The table below lists the maximum shift of a host atom and outward shift of the neighbours of 6 antimony vacancies in crystals that contain arsenic, as calculated with PBE in GPAW.

| crystal | crystal structure | defect | max. shift of a host atom (Å) | mean outward shift of neighbours (Å) |
|---|---|---|---|---|
| Ga4SbAs3 | P-43m | Sb vacancy, cell of 31 atoms | 0.32 | -0.3 |
| AlGa2SbAs2 | Imm2 | Sb vacancy, cell of 29 atoms | 0.60 | -0.5 |
| Ga2SbAs | Pmm2 | Sb vacancy (site 2 of 2), cell of 23 atoms | 0.72 | -0.2 |
| Al2In4Sb3As3 | Cm | Sb vacancy (next to 4 In), cell of 23 atoms | 0.73 | -0.2 |
| Ga3Sb2As | P3m1 | Sb vacancy (site 1 of 2), cell of 23 atoms | 0.82 | -0.2 |
| GaInSbAs | R3m | Sb vacancy, cell of 27 atoms | 0.89 | -0.1 |

In this set, the outward shift of the neighbours is largest for the Sb vacancy in GaInSbAs and smallest for the Sb vacancy in AlGa2SbAs2, with values of -0.1 Å and -0.5 Å. As a rule, the crystals with the larger outward shift of the neighbours are also those with the larger maximum shift of a host atom. The Sb vacancy in Ga4SbAs3 and the Sb vacancy in AlGa2SbAs2 run against this tendency. Although the Sb vacancy in Ga4SbAs3 has the larger outward shift of the neighbours (-0.3 Å, compared with -0.5 Å for the Sb vacancy in AlGa2SbAs2), its maximum shift of a host atom of 0.32 Å is smaller than the 0.60 Å of the Sb vacancy in AlGa2SbAs2.